All 7 crystals of space group C2 in the table were calculated in LAMMPS with EAM, and the density, transverse speed of sound and minimum optical phonon frequency given are the resulting values.

```
crystal     density (g/cm³)  transverse speed of sound (km/s)  min. optical phonon at Γ (cm⁻¹)
W3Mo5                  13.6                               3.2                              101
CoNiCu                  8.9                               2.8                              130
Co3NiCu4                8.9                               2.7                              122
CoCu                    8.9                               2.6                              121
Co4Ag                   9.2                               2.3                               61
CoNi3Pd2                9.9                               2.2                               84
FeNi2Pd2Pt             12.4                               2.1                               84
```

Of all the entries, CoNiCu comes out with the highest minimum optical phonon frequency (130 cm⁻¹) and Co4Ag with the lowest minimum optical phonon frequency (61 cm⁻¹). On the whole, crystals with a higher minimum optical phonon frequency also have a higher transverse speed of sound, though the trend is not strict. Comparing Co3NiCu4 and W3Mo5 shows an exception. The minimum optical phonon frequency is higher for Co3NiCu4 (122 cm⁻¹) than for W3Mo5 (101 cm⁻¹). The transverse speed of sound, however, is lower for Co3NiCu4 (2.7 km/s) than for W3Mo5 (3.2 km/s). The 3 crystals that contain copper have a mean minimum optical phonon frequency of 124 cm⁻¹, compared with 82 cm⁻¹ for the rest.